## Crystals of three elements: minimum direct gaps

We calculated the minimum direct gaps for 15 crystals of three elements, using HSE06+D3(BJ)-ATM in the unnamed code, and collected the results in the table that follows. The starting point is a set of structures relaxed with PBEsol, a different method from the one behind these results. Keep in mind that the mean atomic mass is fixed by the formula and isn't calculated.

```
crystal	mean atomic mass (u)	minimum direct gap (eV)
ZrSiO4 (I4_1/amd)	31	6.811
NaPN2 (I-42d)	20	6.310
LaScO3 (Pnma)	46	5.894
LaLuO3 (R-3c)	72	5.753
Al4SnO8 (C2/m)	27	5.473
Zr2SnO6 (C2)	44	5.456
Ti2SnO6 (C2)	34	5.404
Hf2SnO6 (C2)	64	5.308
LuScO3 (R-3c)	54	4.752
RbBiO2 (R-3m)	82	2.676
LiBiO2 (R-3m)	62	2.424
LiBiO3 (R-3c)	53	1.779
Mg4As2Te (P-6m2)	54	1.617
Ga3InAs4 (P-43m)	78	0.981
Ga2InAs3 (I-4m2)	80	0.902
```

Looking across the table, a higher mean atomic mass tends to come with a smaller minimum direct gap. Compare LaLuO3 with LiBiO3. The mean atomic mass is higher for LaLuO3 (72 u against 53 u), but the minimum direct gap of LaLuO3 is larger (5.753 eV against 1.779 eV). The mean atomic mass of LuScO3 is 54 u and that of LiBiO3 is 53 u, about the same. Their minimum direct gaps, though, come out quite different: 4.752 eV and 1.779 eV. The series Ti2SnO6 5.404 eV, Zr2SnO6 5.456 eV, Hf2SnO6 5.308 eV swaps a single element for the next one down its group, yet the minimum direct gap follows no steady direction. If you split the table, the 3 crystals that contain arsenic come to a mean minimum direct gap of 1.167 eV, and the rest to 4.837 eV.